# Crystals of four elements, computed formation energy, density, mean nearest-neighbour distance and band gap

Calculated formation energy, density, mean nearest-neighbour distance and band gap for 10 crystals of four elements follow. Method: r2SCAN, program: unnamed code.

\begin{tabular}{lrrrrr}
\hline
crystal & structure & formation energy (eV/atom) & density (g/cm³) & mean nearest-neighbour distance (Å) & band gap (eV) \\
\hline
CoPtSiGe & Pmc2\_1 & -0.443 & 10.647 & 2.35 & 0.00 \\
TiTaW2Si4 & Pmm2 & -0.189 & 9.768 & 2.56 & 0.00 \\
LiYbRhSb & F-43m & -0.763 & 9.306 & 2.86 & 0.00 \\
Pb6Te3SeS2 & Pmmm & -0.527 & 7.770 & 3.14 & 0.32 \\
Ba3Ti2TaO9 & P-3m1 & -3.368 & 7.021 & 2.17 & 0.00 \\
Ba2ScRuO6 & Fm-3m & -2.768 & 6.359 & 2.16 & 0.65 \\
TiNbAl12W2 & Pmmm & -0.323 & 5.677 & 2.69 & 0.00 \\
ThPbI2Br4 & Cc & -1.615 & 5.178 & 2.93 & 3.26 \\
Ba2ZrTiS6 & Fm-3m & -2.027 & 4.218 & 2.63 & 0.27 \\
NaLiCO3 & P6\_3/mmc & -1.802 & 2.114 & 1.66 & 3.77 \\
\hline
\end{tabular}

CoPtSiGe has the highest density, 10.647 g/cm³. NaLiCO3 has the lowest, 2.114 g/cm³. Band gap and density tend to move in opposite directions: where band gap is larger, density is usually lower. Compare Pb6Te3SeS2 and TiNbAl12W2: band gap is 0.32 eV and 0.00 eV, density is 7.770 g/cm³ and 5.677 g/cm³. So Pb6Te3SeS2 has the larger band gap but the higher density.